Using Stillinger-Weber calculations run in LAMMPS, the outward shift of the neighbours and maximum shift of a host atom were determined for 13 zinc vacancies. The results are shown below.

| crystal | crystal structure | defect | mean outward shift of neighbours (Å) | max. shift of a host atom (Å) |
|---|---|---|---|---|
| ZnHg3Te2Se2 | Cm | Zn vacancy, cell of 31 atoms | -0.05 | 0.42 |
| ZnTe | wurtzite | Zn vacancy, cell of 35 atoms | -0.40 | 0.41 |
| ZnHgS2 | P3m1 | Zn vacancy (site 2 of 3), cell of 35 atoms | -0.22 | 0.67 |
| ZnCd2Se2S | Imm2 | Zn vacancy, cell of 29 atoms | -0.05 | 0.29 |
| Zn3Cd3SeS5 | P3m1 | Zn vacancy (site 3 of 3), cell of 35 atoms | -0.20 | 0.66 |
| Zn2Hg3Te4Se | R3m | Zn vacancy (next to 4 Te), cell of 29 atoms | -0.41 | 0.58 |
| Zn6SeS5 | P3m1 | Zn vacancy (site 2 of 6), cell of 35 atoms | -0.21 | 0.30 |
| HgZnTe2 | P6_3mc | Zn vacancy, cell of 31 atoms | -0.31 | 1.01 |
| Zn4CdSe4S | R3m | Zn vacancy (site 2 of 4), cell of 29 atoms | -0.36 | 0.38 |
| ZnCdSe2 | R3m | Zn vacancy, cell of 27 atoms | -0.22 | 0.72 |
| Zn2Cd3TeS4 | I-4m2 | Zn vacancy, cell of 29 atoms | -0.30 | 0.42 |
| Zn4Cd2Te3Se3 | P3m1 | Zn vacancy (site 2 of 4), cell of 35 atoms | -0.28 | 0.36 |
| Zn5CdS6 | P3m1 | Zn vacancy (site 3 of 5), cell of 35 atoms | -0.33 | 0.35 |

At 1.01 Å, the maximum shift of a host atom of the Zn vacancy in HgZnTe2 is largest among these crystals, and at 0.29 Å, that of the Zn vacancy in ZnCd2Se2S is smallest. Here the maximum shift of a host atom varies without any evident dependence on the outward shift of the neighbours.